The table lists maximum zone-centre phonon frequency without LO shift, minimum optical phonon frequency and band gap for 11 crystals that contain tin. All values were obtained from r2SCAN calculations in the unnamed code.

| crystal | max. phonon at Γ, no LO shift (cm⁻¹) | min. optical phonon at Γ (cm⁻¹) | band gap (eV) |
|---|---|---|---|
| BeSnAs2 (I-42d) | 517 | 83.79 | 0.99 |
| Sn3TeSe2 (C2/c) | 131 | -59.25 | 0.00 |
| Ge7Sn (Pmm2) | 284 | 61.82 | 0.00 |
| ZnCdSn2O4 (P4/mmm) | 274 | -363.24 | 0.00 |
| Ti2SnPb3O9 (Cm) | 793 | -33.59 | 2.63 |
| HfGe2SnO8 (I-4) | 798 | 129.58 | 3.17 |
| ZnAg2SnSe3S (Cm) | 312 | 34.54 | 0.21 |
| Ba3ZrSn2O9 (P4/mmm) | 713 | 79.71 | 2.25 |
| Mg2GeSnSe6 (R3) | 253 | 69.46 | 0.34 |
| Zn4SiSnO8 (I-4) | 868 | 81.21 | 2.36 |
| Co2Sn3Pb (Fmm2) | 206 | 87.75 | 0.00 |

Where the band gap is larger, the maximum zone-centre phonon frequency without LO shift is usually higher too. This does not hold for Mg2GeSnSe6 and Ge7Sn: Mg2GeSnSe6 has the larger band gap (0.34 eV against 0.00 eV), but its maximum zone-centre phonon frequency without LO shift is lower (253 cm⁻¹ against 284 cm⁻¹). On average, band gap is 2.08 eV for the 5 crystals that contain oxygen and 0.26 eV for the rest. Negative entries in the phonon frequency table denote imaginary frequencies, indicating that the structure is not stable in this form.